Calculated density, volume per atom and minimum direct gap for crystals of four elements

This page collects calculated density, volume per atom and minimum direct gap for 9 crystals of four elements. The calculations used WC in SIESTA 5.4.2. The column for mean atomic mass comes from the formula alone.

| crystal | density (g/cm³) | mean atomic mass (u) | volume per atom (Å³) | minimum direct gap (eV) |
|---|---|---|---|---|
| Mg2HgTe2Se (I-4m2) | 5.2 | 97.2 | 31.08 | 0.99 |
| HfZnAu2S4 (I-42m) | 7.2 | 95.8 | 22.08 | 1.26 |
| ZrTi2Pb3O9 (Pmm2) | 8.0 | 63.5 | 13.25 | 2.35 |
| Mg2Zn3Se2S3 (R3m) | 3.7 | 49.9 | 22.38 | 1.91 |
| Zn4CdSnO6 (R3) | 6.2 | 49.1 | 13.11 | 1.55 |
| HfSi2SnO8 (I-4m2) | 6.1 | 40.1 | 10.84 | 2.49 |
| RbLiNb2O6 (R3) | 3.8 | 37.4 | 16.17 | 3.89 |
| KMg2ScF8 (Cm) | 3.0 | 23.7 | 13.06 | 5.28 |
| NaLiSc2O4 (C2/m) | 3.5 | 23.0 | 10.97 | 4.09 |

KMg2ScF8 has the largest minimum direct gap here (5.28 eV). Mg2HgTe2Se has the smallest (0.99 eV). The minimum direct gap and the mean atomic mass tend to move in opposite directions.

ZrTi2Pb3O9 breaks the pattern when set beside Zn4CdSnO6. Its minimum direct gap is larger (2.35 eV against 1.55 eV). Its mean atomic mass, however, is higher (63.5 u against 49.1 u). The mean minimum direct gap is 1.57 eV for the 3 crystals that contain zinc. It is 3.18 eV for all other entries.